The table lists the mean nearest-neighbour distance and basal-plane product of resistivity and mean free path of 16 crystals that contain arsenic, which we calculate with r2SCAN in the unnamed code.

| crystal | mean nearest-neighbour distance (Å) | basal-plane product of resistivity and mean free path (×10⁻¹⁶ Ω m²) |
|---|---|---|
| Nb2AsP (P-6m2) | 2.566 | 66.1 |
| In2AsN (R3m) | 2.297 | 49.8 |
| AlGa2AsN2 (P3m1) | 2.005 | 41.5 |
| NbAs (NiAs type) | 2.640 | 24.9 |
| BaRu2As2 (I4/mmm) | 2.631 | 23.5 |
| Al2AsP (R-3m) | 2.555 | 15.2 |
| TaWMoAs3 (R3) | 2.567 | 14.9 |
| AlWAsC (P3m1) | 2.126 | 14.0 |
| BaRh2As2 (I4/mmm) | 2.643 | 13.8 |
| MoSiAs (P4/nmm) | 2.559 | 11.8 |
| SrPtAs (P6_3/mmc) | 2.754 | 10.7 |
| SnAs (I4mm) | 2.702 | 9.4 |
| SrIrAs (P6_3/mmc) | 2.717 | 8.5 |
| AsTe2 (CdI2 type) | 2.936 | 7.8 |
| TaAs2 (I4/mmm) | 2.759 | 7.5 |
| SrRhAs (P6_3/mmc) | 2.719 | 6.8 |

The basal-plane product of resistivity and mean free path ranges from 6.8 ×10⁻¹⁶ Ω m² for SrRhAs to 66.1 ×10⁻¹⁶ Ω m² for Nb2AsP. Crystals with a larger basal-plane product of resistivity and mean free path mostly have a smaller mean nearest-neighbour distance. Nb2AsP and AlWAsC run against this tendency: Nb2AsP has the larger basal-plane product of resistivity and mean free path of the two (66.1 ×10⁻¹⁶ Ω m² against 14.0 ×10⁻¹⁶ Ω m²), yet its mean nearest-neighbour distance, 2.566 Å, is larger than that of AlWAsC, 2.126 Å. The comparison of NbAs with MoSiAs gives a further exception. With 24.9 ×10⁻¹⁶ Ω m² against 11.8 ×10⁻¹⁶ Ω m², NbAs has the larger basal-plane product of resistivity and mean free path, while its mean nearest-neighbour distance of 2.640 Å is larger than the 2.559 Å of MoSiAs. Compare AlWAsC and BaRh2As2: the basal-plane product of resistivity and mean free path is almost equal (14.0 ×10⁻¹⁶ Ω m², 13.8 ×10⁻¹⁶ Ω m²), whereas the mean nearest-neighbour distance differs clearly (2.126 Å, 2.643 Å).